The table below lists the density of states near the Fermi level and Fermi velocity of 15 crystals of two elements, calculated with rSCAN in VASP 6.6.1. For the structure relaxation, r2SCAN was used, which is not the method behind the values shown here. The mean atomic mass in the table is not a result of the calculations. It follows directly from the chemical formula.

```
crystal  structure  mean atomic mass (u)  DOS within 0.2 eV of the Fermi level (states/eV per atom)  mean Fermi velocity (×10⁵ m/s)
InAu        P4/mmm                   156                                                        0.3                            13.6
LiAu3       I4/mmm                   149                                                        0.2                            11.5
NaHg          R-3m                   112                                                        0.4                             9.6
NaHg     CsCl type                   112                                                        0.4                            10.8
Ag3Sb         Pmm2                   111                                                        0.3                             9.5
HfAl          Cmcm                   103                                                        0.5                             5.2
AgMo          Pmma                   102                                                        0.8                             4.1
NbAg          Pmma                   100                                                        0.6                             4.6
ZrNi          Cmcm                    75                                                        0.6                             3.5
NiCu2         Immm                    62                                                        0.5                             5.0
CaZn2       P6/mmm                    57                                                        0.6                             6.3
MoN      NiAs type                    55                                                        0.5                             7.1
LiCu3       I4/mmm                    49                                                        0.3                             9.4
GeC        WC type                    42                                                        0.4                            10.4
TiH2      fluorite                    17                                                        0.6                             2.0
```

If you compare the Fermi velocity and the density of states near the Fermi level column, you will see that a higher Fermi velocity mostly goes with a lower density of states near the Fermi level. Not every pair fits. Take NaHg (CsCl type) (Fermi velocity 10.8 ×10⁵ m/s, density of states near the Fermi level 0.4 states/eV per atom) and Ag3Sb (Fermi velocity 9.5 ×10⁵ m/s, density of states near the Fermi level 0.3 states/eV per atom): NaHg (CsCl type) has the higher Fermi velocity, yet its density of states near the Fermi level is higher. Likewise, GeC has a higher Fermi velocity than LiCu3 (10.4 ×10⁵ m/s and 9.4 ×10⁵ m/s), although the density of states near the Fermi level of GeC, 0.4 states/eV per atom, is higher than the 0.3 states/eV per atom found for LiCu3. The highest Fermi velocity in the table belongs to InAu and the lowest Fermi velocity to TiH2.